# Lattice parameter c and effective electron mass of crystals of space group I-42m that contain oxygen

The table lists lattice parameter c and effective electron mass for 12 crystals of space group I-42m that contain oxygen. All values were calculated with PBE in VASP 6.6.1.

| crystal | c (Å) | electron mass (mₑ) |
|---|---|---|
| TiSn3O8 | 10.91 | 0.34 |
| Cs3NbO8 | 8.54 | 1.93 |
| BaSrZr2O6 | 8.46 | 0.69 |
| BaSn2PbO6 | 8.41 | 0.48 |
| RbZr2InO6 | 8.32 | 0.45 |
| SrCaSn2O6 | 8.29 | 0.29 |
| Zr2InAgO6 | 8.26 | 0.31 |
| LuYIn2O6 | 8.03 | 0.30 |
| Ti2InAgO6 | 7.75 | 0.38 |
| BaZrAl2O6 | 7.65 | 2.10 |
| SrZrAl2O6 | 7.54 | 1.34 |
| CaZrAl2O6 | 7.43 | 1.19 |

Of all crystals in the table, BaZrAl2O6 has the largest effective electron mass, with 2.10 mₑ. SrCaSn2O6 has the smallest, with 0.29 mₑ. The lattice parameter c does not follow the effective electron mass in any clear way here. Of the crystals in the table, 3 contain aluminium. Their mean effective electron mass is 1.54 mₑ. For the rest the mean is 0.57 mₑ.